# Comparing bulk modulus, band gap and elastic constant C33 across crystals of space group I4/mmm that contain oxygen

The table lists the bulk modulus, band gap and elastic constant C33 of 11 crystals of space group I4/mmm that contain oxygen. All values were calculated with PBE in VASP.

| crystal | bulk modulus (GPa) | band gap (eV) | C33 (GPa) |
|---|---|---|---|
| Sr4Bi2O | 38.02 | 0.9 | 65.5 |
| Sr4As2O | 46.70 | 1.2 | 87.9 |
| Sr4P2O | 50.23 | 1.2 | 97.5 |
| LiAgO | 64.83 | 1.2 | 90.4 |
| Bi2TeO2 | 71.04 | 0.0 | 94.1 |
| Bi2SeO2 | 76.79 | 0.4 | 113.9 |
| Sc2SeO2 | 97.06 | 1.2 | 170.9 |
| Ba2TiO4 | 101.17 | 1.8 | 156.6 |
| Ba2ZrO4 | 106.28 | 3.1 | 181.4 |
| Ba2HfO4 | 109.81 | 3.5 | 183.0 |
| Mg5Zn2O7 | 156.37 | 2.3 | 259.3 |

- The highest elastic constant C33 belongs to Mg5Zn2O7, with 259.3 GPa. The lowest elastic constant C33 belongs to Sr4Bi2O, with 65.5 GPa.
- There is a trend in the table. Crystals with a higher bulk modulus tend to have a higher elastic constant C33.
- LiAgO does not fit the trend when compared with Sr4P2O. It has the higher bulk modulus of the two (64.83 GPa and 50.23 GPa). However, its elastic constant C33 is lower (90.4 GPa and 97.5 GPa).
- The mean elastic constant C33 is 83.6 GPa for the 3 crystals that contain strontium. It is 156.2 GPa for the other crystals.
- We can follow one element down its group: Ba2TiO4 156.6 GPa, Ba2ZrO4 181.4 GPa, Ba2HfO4 183.0 GPa. The elastic constant C33 grows from each crystal to the next.